# Computed volume per atom, density and maximum zone-centre phonon frequency without LO shift of crystals that contain zirconium

The volume per atom, density and maximum zone-centre phonon frequency without LO shift of 11 crystals that contain zirconium were calculated with rigid-ion Morse in LAMMPS 22 Jul 2025 and are listed below.

```
crystal,volume per atom (Å³),density (g/cm³),"max. phonon at Γ, no LO shift (cm⁻¹)"
Ba2ZrSnO6 (P4/mmm),14.4,6.7,839.0
Sr2ZrSnO6 (Amm2),14.0,5.7,917.7
Ca3ZrTi2O9 (P-3m1),12.3,4.1,972.2
Zr2GeSnO8 (I-4),11.0,6.3,876.5
Li4Zr2SiGeO10 (P-4m2),11.2,3.9,1005.7
SrCa2Zr3O9 (P4/mmm),14.1,4.6,929.3
BaSc2ZrO6 (I-42m),13.0,5.3,841.9
ZrGeO4 (P4/mmm),10.1,6.2,957.7
ZrSiO4 (P6_3mc),24.4,2.1,1073.7
Zr2TiSiO8 (I-4),10.5,5.1,886.4
ZrGe2O6 (C222),20.2,3.0,1058.2
```

Density and maximum zone-centre phonon frequency without LO shift mostly run opposite: a higher density usually means a lower maximum zone-centre phonon frequency without LO shift. This does not hold for ZrGeO4 and Zr2TiSiO8. The density of ZrGeO4, 6.2 g/cm³, exceeds the 5.1 g/cm³ of Zr2TiSiO8, but the maximum zone-centre phonon frequency without LO shift of ZrGeO4 is higher: 957.7 cm⁻¹ against 886.4 cm⁻¹.